Calculated values of the maximum shift of a host atom and outward shift of the neighbours for 8 point defects in crystals that contain gallium are collected in the table. The calculations used PBEsol in VASP.

| crystal | crystal structure | defect | max. shift of a host atom (Å) | mean outward shift of neighbours (Å) |
|---|---|---|---|---|
| Ga4SbAs3 | P3m1 | Ga vacancy (site 4 of 4), cell of 31 atoms | 0.412 | −0.373 |
| Al3Ga2As2P3 | R3m | Al vacancy (next to 4 As), cell of 29 atoms | 0.319 | −0.313 |
| Al2Ga2InAs5 | R3m | Ga vacancy (site 2 of 2), cell of 29 atoms | 0.279 | −0.245 |
| GaInS3 | R32 | Ga-on-In antisite, cell of 30 atoms | 0.128 | −0.104 |
| Mg2Ga3InO8 | R-3m | O vacancy (next to 2 Ga, 1 In and 1 Mg), cell of 27 atoms | 0.386 | −0.035 |
| Al2GaIn2As5 | R3m | Ga-on-Al antisite (site 2 of 2), cell of 30 atoms | 0.004 | −0.001 |
| Ga2InSb2As | P3m1 | As-on-Ga antisite (next to 4 Sb), cell of 24 atoms | 0.120 | 0.098 |
| AlGa5N6 | Cm | Ga vacancy (site 2 of 5), cell of 35 atoms | 0.195 | 0.170 |

A larger maximum shift of a host atom mostly goes with a smaller outward shift of the neighbours in this table. Against this tendency, the O vacancy in Mg2Ga3InO8 has a larger maximum shift of a host atom than the Ga vacancy in Al2Ga2InAs5 (0.386 Å against 0.279 Å) and still a larger outward shift of the neighbours (−0.035 Å against −0.245 Å). Of all the crystals listed, the Ga vacancy in Ga4SbAs3 has the largest maximum shift of a host atom (0.412 Å) and the Ga-on-Al antisite in Al2GaIn2As5 the smallest (0.004 Å).